## Crystals that contain gallium compared by band gap, formation energy and volume per atom

The following table gives calculated band gap, formation energy and volume per atom for 9 crystals that contain gallium. The calculations used PBE+D3(BJ) and were carried out in GPAW 26.7.0. Note for newcomers: the mean atomic mass column comes from the chemical formula, not from the calculations.

```
crystal             mean atomic mass (u)  band gap (eV)  formation energy (eV/atom)  volume per atom (Å³)
MgGa4CdO8 (F-43m)                  38.83          2.202                       -1.94                11.277
GaAgSeS (Pm)                       72.16          0.000                       -0.31                18.924
TaGaAs2Br2 (Pm)                    93.39          0.363                       -0.40                22.928
Ga2SeS (C2/m)                      62.62          1.194                       -0.64                23.249
GaHgS2 (P-6m2)                     83.61          0.000                       -0.27                25.160
GaIn2As3 (I-4m2)                   87.35          0.000                       -0.21                26.568
GaHgSeS (P3m1)                     95.34          0.000                       -0.22                26.596
GaIn3TeSeS2 (P3m1)                 85.61          0.555                       -0.50                27.861
Ga2Te2ICl (P2/m)                   92.83          1.490                       -0.65                31.187
```

The table shows an inverse tendency between formation energy and band gap. A higher formation energy mostly comes with a smaller band gap.